Crystals that contain tin: calculated volume per atom, density and formation energy

We begin with a table of 10 crystals that contain tin. It shows the volume per atom, density and formation energy of each crystal, calculated in MACE with MACE-MPA-0.

| crystal | volume per atom (Å³) | density (g/cm³) | formation energy (eV/atom) |
|---|---|---|---|
| SiGeSn2Se8 (Cmm2) | 25.754 | 5.2 | -0.0709 |
| CuSnO3 (R32) | 11.681 | 6.5 | -1.2243 |
| CdCu2SnSe4 (I-42m) | 25.372 | 5.5 | -0.3817 |
| SnO2 (Fddd) | 23.488 | 3.6 | -1.4346 |
| Cu4SnP10 (R3m) | 18.153 | 4.2 | -0.1366 |
| ZnSnO3 (P2/c) | 11.688 | 6.6 | -1.5382 |
| BaSrSnPbO6 (F-43m) | 15.188 | 7.1 | -2.0582 |
| Ca2TiSnO6 (R3m) | 12.742 | 4.5 | -2.7423 |
| ZrSiGeSnO8 (P-1) | 10.757 | 5.6 | -2.3761 |
| CdSnS2 (R-3m) | 22.948 | 5.3 | -0.4509 |

Among these crystals, the volume per atom is largest for SiGeSn2Se8 and smallest for ZrSiGeSnO8, with values of 25.754 Å³ and 10.757 Å³ respectively. Broadly speaking, the formation energy increases with the volume per atom in this set, so that a larger volume per atom generally means a higher formation energy. Not every crystal fits this picture. For BaSrSnPbO6 the volume per atom is 15.188 Å³, which is larger than the 11.681 Å³ of CuSnO3, but for CuSnO3 the formation energy is -1.2243 eV/atom, and that of BaSrSnPbO6, -2.0582 eV/atom, is lower. SnO2 and Cu4SnP10 likewise do not follow the pattern. Of the two, SnO2 has the larger volume per atom (23.488 Å³, compared with 18.153 Å³ for Cu4SnP10). Its formation energy, however, is lower, with -1.4346 eV/atom for SnO2 and -0.1366 eV/atom for Cu4SnP10.